The 16 crystals that contain ruthenium below are listed with their mean nearest-neighbour distance, density and formation energy, computed by PET-MAD-S 1.6 in UPET. Unlike the other columns, the mean atomic mass requires no calculation beyond the formula.

| crystal | structure | mean nearest-neighbour distance (Å) | mean atomic mass (u) | density (g/cm³) | formation energy (eV/atom) |
|---|---|---|---|---|---|
| RuMo2 | I4/mmm | 2.6610 | 97.7 | 10.72 | 0.113 |
| Ru11W | R32 | 2.6364 | 108.0 | 13.08 | −0.014 |
| Ru2AsP | Pmn2_1 | 2.3857 | 77.0 | 8.90 | −0.448 |
| RhRu2 | C2/c | 2.6511 | 101.7 | 12.43 | 0.009 |
| MgRu6As2P2 | Amm2 | 2.4235 | 76.6 | 8.92 | −0.433 |
| ZrRuC | P-62m | 2.3786 | 68.1 | 8.95 | −0.414 |
| Ru3Mo | Pmmm | 2.6774 | 99.8 | 11.74 | 0.092 |
| TiAlAgRu | I-4m2 | 2.6478 | 70.9 | 7.81 | −0.307 |
| Ga2Ru | P4/mmm | 2.5396 | 80.2 | 7.93 | −0.355 |
| Ru4SiGe3 | R3 | 2.4156 | 81.3 | 9.57 | −0.352 |
| SrRuN2 | P4/nmm | 2.0836 | 54.2 | 6.20 | −0.270 |
| TaNbRu6 | P4/mmm | 2.7391 | 110.0 | 12.55 | −0.169 |
| Nb3Ru | Fm-3m | 2.7940 | 94.9 | 9.39 | −0.196 |
| PtRu3 | Pmmm | 2.6294 | 124.6 | 14.85 | 0.065 |
| ZrVRu | P-62m | 2.6116 | 81.1 | 7.99 | −0.167 |
| Ru2Si3 | P-4c2 | 2.3310 | 57.3 | 6.90 | −0.595 |

The mean nearest-neighbour distance ranges from 2.0836 Å for SrRuN2 to 2.7940 Å for Nb3Ru. A larger mean nearest-neighbour distance mostly goes with a higher mean atomic mass in these crystals. An exception is Nb3Ru: its mean nearest-neighbour distance is larger than that of PtRu3 (2.7940 Å against 2.6294 Å), yet its mean atomic mass is lower (94.9 u against 124.6 u). The mean nearest-neighbour distance of Ru11W, 2.6364 Å, is close to that of TiAlAgRu, 2.6478 Å. Their mean atomic mass differs markedly, 108.0 u against 70.9 u.